**Calculated band gap and mean nearest-neighbour distance of crystals of three elements**

Listed here are 7 crystals of three elements with their band gap and mean nearest-neighbour distance. The values come from calculations with RPBE, run in SIESTA. Being fixed by the formula, the mean atomic mass is listed for reference and was not calculated.

```
crystal           band gap (eV)  mean atomic mass (u)  mean nearest-neighbour distance (Å)
Mg2SiO4 (spinel)            4.4                  20.1                                 1.81
Sc3Al2N5 (C2/m)             0.7                  25.9                                 2.10
HfTiO4 (I-4m2)              2.2                  48.4                                 2.01
Al2NiRu (P4mm)              0.0                  53.4                                 2.56
Ta3SbO10 (Pmm2)             0.5                  58.9                                 1.96
CuAg2Sn (P3m1)              0.0                  99.5                                 2.84
Lu2ScTl9 (P-3m1)            0.0                 186.2                                 3.39
```

A higher mean atomic mass goes, on the whole, with a smaller band gap. Against the trend, HfTiO4 combines a higher mean atomic mass than Sc3Al2N5 (48.4 u versus 25.9 u) with a larger band gap (2.2 eV versus 0.7 eV). Averaged over the 3 crystals that contain oxygen, the band gap is 2.4 eV, against 0.2 eV for the rest.